The table lists bulk modulus, formation energy, maximum zone-centre phonon frequency without LO shift and Debye temperature for 10 crystals that contain indium, all calculated at the SevenNet-0+D3(BJ) level with SevenNet.

```
crystal      structure  bulk modulus (GPa)  formation energy (eV/atom)  max. phonon at Γ, no LO shift (cm⁻¹)  elastic Debye temperature (K)
Sc3AlIn2N6        C2/m              204.57                       −1.20                                667.34                         591.52
Sc3InO6             Pc              172.01                       −3.13                                620.64                         574.55
Ga2InN3           Immm              204.74                       −0.08                                531.40                         517.81
Y2InN3            Immm              151.50                       −1.23                                474.30                         465.49
GaInCu2O4         Pmma              143.31                       −1.25                                727.77                         348.88
Al2Ga2InP5        Imm2               81.76                       −0.43                                412.06                         335.52
In2Cd3GeO8          Cm              113.89                       −1.41                                709.68                         268.43
In2Pb2O5          Ima2               73.59                       −1.36                                600.80                         248.04
ZnIn2Se2S2        Cmm2               38.44                       −0.65                                292.51                         211.09
GaIn4Sb3As2         Cm               45.25                       −0.09                                212.80                         165.97
```

In general, Debye temperature and bulk modulus go up together here, with a few departures. Sc3AlIn2N6 and Ga2InN3 go against this: Sc3AlIn2N6 has the higher Debye temperature (591.52 K against 517.81 K), yet its bulk modulus is lower, 204.57 GPa against 204.74 GPa. Between ZnIn2Se2S2 (38.44 GPa) and Ga2InN3 (204.74 GPa) lies the whole spread of bulk modulus in this table.